## Table of electron affinity and surface energy for films with (11-20) faces

For 12 films with (11-20) faces, electron affinity and surface energy were computed at the PBEsol level with the unnamed plane-wave code, as listed below.

| crystal | crystal structure | film | electron affinity (eV) | surface energy (J/m²) |
|---|---|---|---|---|
| Al5SbAs3P(11-20) | R3m | 6.1 Å | 5.1 | 0.8 |
| MgZn2N2(11-20) | P-3m1 | 9.9 Å | 4.0 | 1.7 |
| MnNiF6(11-20) | R-3 | 4.9 Å | 7.8 | 0.9 |
| GaInS3(11-20) | R3c | 6.4 Å | 5.0 | 0.4 |
| Ge2Sn3C(11-20) | P3m1 | 4.1 Å | 4.1 | 0.5 |
| MgZnO2(11-20) | R3m | 6.5 Å | 3.6 | 1.2 |
| In2AsN(11-20) | P3m1 | 3.9 Å | 3.8 | 0.3 |
| MgCdSeS(11-20) | P3m1 | 4.2 Å | 3.6 | 0.4 |
| MgTiO3(11-20) | R3c | 7.6 Å | 3.9 | 1.4 |
| ScZnGaO4(11-20) | R3m | 6.5 Å | 3.5 | 1.1 |
| CdPbSeS(11-20) | R3m | 6.3 Å | 3.8 | 0.3 |
| GaInSbAs(11-20) | R3m | 6.5 Å | 4.7 | 0.4 |

The electron affinity ranges from 3.5 eV for ScZnGaO4(11-20) to 7.8 eV for MnNiF6(11-20). The surface energy and the electron affinity do not follow each other in any clear way here.